## Density and lattice parameter a of crystals with the spinel structure that contain oxygen

Using VASP with r2SCAN, we calculated the density and lattice parameter a for 11 crystals with the spinel structure that contain oxygen. The table shows what came out.

| crystal | density (g/cm³) | a (Å) |
|---|---|---|
| LiCo2O4 | 5.03 | 7.93 |
| Mg2SiO4 | 3.58 | 8.05 |
| Mg2GeO4 | 4.39 | 8.24 |
| CdAl2O4 | 5.19 | 8.39 |
| LiTi2O4 | 3.74 | 8.40 |
| CaCo2O4 | 4.91 | 8.43 |
| MgRh2O4 | 6.25 | 8.55 |
| Mg2SnO4 | 4.89 | 8.57 |
| MnRh2O4 | 6.74 | 8.62 |
| MgIn2O4 | 5.89 | 8.95 |
| Au2MoO4 | 8.83 | 9.41 |

The highest density belongs to Au2MoO4 (8.83 g/cm³). The lowest density belongs to Mg2SiO4 (3.58 g/cm³). On the whole, the lattice parameter a goes up with the density: where the density is higher, the lattice parameter a tends to be larger too. The tendency does not hold everywhere. Compare LiCo2O4 and LiTi2O4: the density is 5.03 g/cm³ for LiCo2O4 and 3.74 g/cm³ for LiTi2O4, while the lattice parameter a is 7.93 Å for LiCo2O4 and 8.40 Å for LiTi2O4, so the lattice parameter a of LiCo2O4 is smaller. The series Mg2SiO4 3.58 g/cm³, Mg2GeO4 4.39 g/cm³, Mg2SnO4 4.89 g/cm³ swaps one element for the next one down its group, and each step raises the density.